For 13 crystals that contain germanium, the density and volume per atom were computed at the PET-MAD-S 1.6+D3(BJ) level with UPET. The table gives the results. The mean atomic mass is not a result of the calculations. It follows directly from the formula.

```
crystal        structure  density (g/cm³)  mean atomic mass (u)  volume per atom (Å³)
CdCu2GeTe4          Fmm2             6.07                 102.8                 28.13
BaLiAgGeSe4          I-4             5.18                  80.1                 25.68
Zn4Ge2SnPbAs8         C2             5.81                  83.3                 23.80
GeSnSe3S              Pm             5.39                  76.7                 23.64
GeO2               Fd-3m             2.82                  34.9                 20.56
Ti3Pt3SiGe2        I-4m2             9.77                 100.2                 17.04
Ti3Pt3SiGe2       C222_1             9.77                 100.2                 17.03
HfSi3GeSnN8           Pm             5.42                  40.4                 12.38
Ge2CO2             I-4m2             5.33                  37.9                 11.80
GeSn3O8             C2/m             6.83                  46.4                 11.28
Ge3N4              I-43d             5.83                  39.1                 11.14
GeSiC2                Cm             4.70                  31.2                 11.02
GeO2                Pbcn             6.39                  34.9                  9.07
```

As the volume per atom grows, the mean atomic mass tends to grow with it, though not in every case. GeO2 (Fd-3m) and GeSn3O8 go against this tendency. GeO2 (Fd-3m) has the larger volume per atom (20.56 Å³ against 11.28 Å³), yet its mean atomic mass, 34.9 u, is lower than that of GeSn3O8, 46.4 u.

The 4 crystals that contain oxygen have a mean volume per atom of 13.18 Å³, the others one of 18.87 Å³. Of all entries, CdCu2GeTe4 has the largest volume per atom, 28.13 Å³, and GeO2 (Pbcn) the smallest, 9.07 Å³.